## Crystals of the Cu3Au type: lattice parameter a and density of states near the Fermi level

The table gives calculated values for 9 crystals of the Cu3Au type. It shows the lattice parameter a and density of states near the Fermi level. We used HISS in the unnamed code for all of them.

| crystal | a (Å) | DOS within 0.2 eV of the Fermi level (states/eV per atom) |
|---|---|---|
| CdPt3 | 3.9867 | 0.73 |
| Ti3Ga | 4.0041 | 0.65 |
| FeNi3 | 3.5542 | 0.14 |
| AgPt3 | 3.9504 | 0.63 |
| NbRh3 | 3.8337 | 0.32 |
| Ti3Al | 4.0335 | 0.62 |
| CoNi3 | 3.5391 | 0.38 |
| TiIr3 | 3.8219 | 0.41 |
| Ti3In | 4.1466 | 0.71 |

- The lattice parameter a is largest for Ti3In, at 4.1466 Å. It is smallest for CoNi3, at 3.5391 Å.
- In most cases, a larger lattice parameter a goes with a higher density of states near the Fermi level. There may be exceptions.
- Compare Ti3Al with CdPt3. The lattice parameter a is larger for Ti3Al (4.0335 Å) than for CdPt3 (3.9867 Å). But the density of states near the Fermi level of Ti3Al (0.62 states/eV per atom) is lower than that of CdPt3 (0.73 states/eV per atom).
- Of the crystals in the table, 4 contain titanium. On average, their lattice parameter a is 4.0015 Å. For the remaining ones it is 3.7728 Å.
- FeNi3 and CoNi3 have almost the same lattice parameter a, 3.5542 Å and 3.5391 Å. But their density of states near the Fermi level is clearly different: 0.14 states/eV per atom for FeNi3 and 0.38 states/eV per atom for CoNi3.